A table of minimum direct gaps for crystals that contain germanium

This table gives calculated values of minimum direct gaps for 8 crystals that contain germanium. The calculations were done with RPBE+D3 in GPAW. The crystal structures used here had already been relaxed with PBEsol, which is a different method. The mean atomic mass in the table is not a result of the calculations. It follows directly from the chemical formula.

```
crystal           mean atomic mass (u)  minimum direct gap (eV)
GeCO4 (P2_1)                     24.77                     4.00
Ge2SnO6 (C222)                   40.00                     2.71
GeSnO2 (P2_1/m)                  55.83                     1.98
Mg2SiGeO6 (Cc)                   24.53                     3.69
Si2GeSnO8 (Cmm2)                 31.29                     2.55
SiGeO4 (P2_1)                    27.45                     4.31
Ge3N4 (P6_3/m)                   39.13                     2.23
Si3GeO8 (C2/m)                   23.74                     3.97
```

As a rule, crystals with a larger minimum direct gap have a lower mean atomic mass, though there are exceptions. Compare SiGeO4 with Mg2SiGeO6. Although SiGeO4 has the larger minimum direct gap of the two (4.31 eV and 3.69 eV), its mean atomic mass of 27.45 u is higher than the 24.53 u of Mg2SiGeO6.